The following table gives mean nearest-neighbour distance, band gap and formation energy for each of 10 crystals of space group Imm2, as calculated at the PBEsol+D3 level in SIESTA.

```
crystal    mean nearest-neighbour distance (Å)  band gap (eV)  formation energy (eV/atom)
Ga5Sb4As                                 2.576           0.00                      −0.156
In3AsP2                                  2.559           0.36                      −0.202
Mg6SiGeSn                                2.760           0.17                      −0.217
Ga3AsP2                                  2.370           1.38                      −0.373
Al3AsP2                                  2.381           1.33                      −0.525
Zn4CdSe4S                                2.425           1.32                      −0.596
NaNO2                                    1.570           2.30                      −1.126
Mg4CdSe4S                                2.534           2.25                      −1.142
LiNO2                                    1.510           1.85                      −1.148
KNO2                                     1.645           2.35                      −1.199
```

At the upper end of the mean nearest-neighbour distance column stands Mg6SiGeSn with 2.760 Å. At the lower end stands LiNO2 with 1.510 Å. When the crystals are compared pairwise, the one with the larger band gap mostly has the smaller mean nearest-neighbour distance. Against this trend, Mg4CdSe4S has a larger band gap than Ga3AsP2 (2.25 eV versus 1.38 eV), and still the mean nearest-neighbour distance of Mg4CdSe4S is larger: 2.534 Å against 2.370 Å. The comparison of KNO2 with LiNO2 also runs against the tendency. Although the band gap of KNO2 is larger (2.35 eV against 1.85 eV), its mean nearest-neighbour distance of 1.645 Å is larger than the 1.510 Å found for LiNO2. For Al3AsP2 2.381 Å, Ga3AsP2 2.370 Å, In3AsP2 2.559 Å, where a single element is exchanged for heavier members of its group, the mean nearest-neighbour distance shows no steady trend.